Table of work function, net spin moment per atom, density of states near the Fermi level and mean nearest-neighbour distance: films with (110) faces

Listed below are 13 films with (110) faces with their work function, net spin moment per atom, density of states near the Fermi level and mean nearest-neighbour distance. All values were calculated with PBEsol, using the unnamed code.

```json
[
  {"crystal": "MnGaCo2(110)", "crystal structure": "Heusler", "film": "4.0 Å", "work function (eV)": 4.68, "net moment per atom (μB)": 1.28, "DOS within 0.2 eV of the Fermi level (states/eV per atom)": 1.228, "mean nearest-neighbour distance (Å)": 2.38},
  {"crystal": "Ce2Eu3O5(110)", "crystal structure": "–", "film": "9 Å, Ce at the surface", "work function (eV)": 2.44, "net moment per atom (μB)": 2.38, "DOS within 0.2 eV of the Fermi level (states/eV per atom)": 1.687, "mean nearest-neighbour distance (Å)": 2.40},
  {"crystal": "MnCoNiPt(110)", "crystal structure": "Pmm2", "film": "4.3 Å", "work function (eV)": 5.02, "net moment per atom (μB)": 1.66, "DOS within 0.2 eV of the Fermi level (states/eV per atom)": 1.301, "mean nearest-neighbour distance (Å)": 2.43},
  {"crystal": "Ni6AuPd(110)", "crystal structure": "–", "film": "8 Å, Au at the surface", "work function (eV)": 5.32, "net moment per atom (μB)": 0.54, "DOS within 0.2 eV of the Fermi level (states/eV per atom)": 1.641, "mean nearest-neighbour distance (Å)": 2.44},
  {"crystal": "Ti2Co(110)", "crystal structure": "I4/mmm", "film": "10.4 Å", "work function (eV)": 4.05, "net moment per atom (μB)": 0.02, "DOS within 0.2 eV of the Fermi level (states/eV per atom)": 1.141, "mean nearest-neighbour distance (Å)": 2.45},
  {"crystal": "MnFeCo2Ni2Pt2(110)", "crystal structure": "–", "film": "8 Å, Fe at the surface", "work function (eV)": 5.18, "net moment per atom (μB)": 1.48, "DOS within 0.2 eV of the Fermi level (states/eV per atom)": 1.028, "mean nearest-neighbour distance (Å)": 2.45},
  {"crystal": "MnAl2Co(110)", "crystal structure": "P4/mmm", "film": "4.0 Å", "work function (eV)": 4.71, "net moment per atom (μB)": 0.65, "DOS within 0.2 eV of the Fermi level (states/eV per atom)": 0.932, "mean nearest-neighbour distance (Å)": 2.45},
  {"crystal": "V3CoRu2(110)", "crystal structure": "–", "film": "13 Å, Co at the surface", "work function (eV)": 4.35, "net moment per atom (μB)": 0.22, "DOS within 0.2 eV of the Fermi level (states/eV per atom)": 1.437, "mean nearest-neighbour distance (Å)": 2.46},
  {"crystal": "TiAlFe2(110)", "crystal structure": "–", "film": "8 Å, Ti at the surface", "work function (eV)": 4.92, "net moment per atom (μB)": 0.26, "DOS within 0.2 eV of the Fermi level (states/eV per atom)": 1.044, "mean nearest-neighbour distance (Å)": 2.46},
  {"crystal": "TaAlCo2(110)", "crystal structure": "Heusler", "film": "6.2 Å", "work function (eV)": 4.60, "net moment per atom (μB)": 0.00, "DOS within 0.2 eV of the Fermi level (states/eV per atom)": 0.806, "mean nearest-neighbour distance (Å)": 2.47},
  {"crystal": "MnCoSb4(110)", "crystal structure": "P2/m", "film": "8.6 Å", "work function (eV)": 4.60, "net moment per atom (μB)": 0.41, "DOS within 0.2 eV of the Fermi level (states/eV per atom)": 0.618, "mean nearest-neighbour distance (Å)": 2.47},
  {"crystal": "Mn2IrGe(110)", "crystal structure": "F-43m", "film": "6.2 Å", "work function (eV)": 4.67, "net moment per atom (μB)": 1.61, "DOS within 0.2 eV of the Fermi level (states/eV per atom)": 1.048, "mean nearest-neighbour distance (Å)": 2.49},
  {"crystal": "Cr3Te4(110)", "crystal structure": "C2/m", "film": "11.2 Å", "work function (eV)": 4.72, "net moment per atom (μB)": 1.43, "DOS within 0.2 eV of the Fermi level (states/eV per atom)": 0.374, "mean nearest-neighbour distance (Å)": 2.65}
]
```

Cr3Te4(110) has the largest mean nearest-neighbour distance in the table, at 2.65 Å, and MnGaCo2(110) the smallest, at 2.38 Å. A larger mean nearest-neighbour distance tends to go with a lower density of states near the Fermi level, though not in every case. Not every pair follows the tendency. Ni6AuPd(110) has a larger mean nearest-neighbour distance than MnGaCo2(110) (2.44 Å and 2.38 Å), but its density of states near the Fermi level is higher (1.641 states/eV per atom and 1.228 states/eV per atom). Mn2IrGe(110) and MnAl2Co(110) give one more counter-example. With the larger mean nearest-neighbour distance of the two, 2.49 Å against 2.45 Å, Mn2IrGe(110) still has the higher density of states near the Fermi level: 1.048 states/eV per atom against 0.932 states/eV per atom.